Below you find the mean nearest-neighbour distance, energy above the bulk and minimum direct gap of 7 single layers. None of these values were measured. They were calculated with PBE+rVV10L in VASP.

| crystal | mean nearest-neighbour distance (Å) | energy above the bulk (J/m²) | minimum direct gap (eV) |
|---|---|---|---|
| ZrSe2 | 2.7003 | 0.260 | 1.10 |
| SnBiSbTe4 | 3.0874 | 0.301 | 0.87 |
| MoS2 | 2.4075 | 0.305 | 1.74 |
| Bi2Te3 | 3.1107 | 0.305 | 1.26 |
| BiSbTe3 | 3.0692 | 0.321 | 1.04 |
| WTe2 | 2.7322 | 0.337 | 1.13 |
| Sn2SeS | 2.6804 | 0.473 | 1.02 |

We looked for a connection between the mean nearest-neighbour distance and the energy above the bulk. In this table, none is clearly visible. ZrSe2 and Sn2SeS make an instructive pair. The mean nearest-neighbour distance is 2.7003 Å for ZrSe2 and 2.6804 Å for Sn2SeS. The energy above the bulk, however, is 0.260 J/m² for ZrSe2 and 0.473 J/m² for Sn2SeS.